VASP 6.6.1 calculations at the r2SCAN level provide the density, band gap and volume per atom listed here for 13 crystals of space group Imm2 that contain nitrogen. No calculation is involved in the mean atomic mass, which is taken from the formula.

| crystal | density (g/cm³) | mean atomic mass (u) | band gap (eV) | volume per atom (Å³) |
|---|---|---|---|---|
| TiTaN2 | 10.34 | 64.2 | 0.000 | 10.315 |
| AlIn2As2N | 5.49 | 70.1 | 0.000 | 21.197 |
| Ti3Nb2C2N3 | 6.39 | 39.5 | 0.000 | 10.278 |
| Hf2Ti2NbN5 | 9.61 | 61.6 | 0.000 | 10.640 |
| Ga3As2N | 5.63 | 62.2 | 0.000 | 18.348 |
| Al3As2N | 3.81 | 40.8 | 0.225 | 17.764 |
| B3As2N | 5.01 | 32.7 | 0.357 | 10.843 |
| LuScAlN3 | 7.14 | 48.2 | 0.823 | 11.194 |
| YScAlN3 | 4.83 | 33.8 | 0.963 | 11.624 |
| YScBN3 | 4.35 | 31.1 | 1.096 | 11.877 |
| Sc2Al2InN5 | 5.21 | 32.9 | 1.772 | 10.480 |
| SrGe6N8 | 5.16 | 42.4 | 3.399 | 13.624 |
| Si2N2O | 2.78 | 20.0 | 5.381 | 11.969 |

Band gap falls at each step along B3As2N 0.357 eV, Al3As2N 0.225 eV, Ga3As2N 0.000 eV, where one element moves down its group. Crystals with a higher mean atomic mass mostly have a smaller band gap. Against the tendency, SrGe6N8 has a higher mean atomic mass than B3As2N (42.4 u against 32.7 u) and still a band gap that is larger, 3.399 eV against 0.357 eV. A further exception is LuScAlN3: its mean atomic mass of 48.2 u is higher than the 39.5 u of Ti3Nb2C2N3, yet its band gap, 0.823 eV, is larger than that of Ti3Nb2C2N3 (0.000 eV). Band gap averages 0.000 eV among the 3 crystals that contain titanium and 1.402 eV among the others.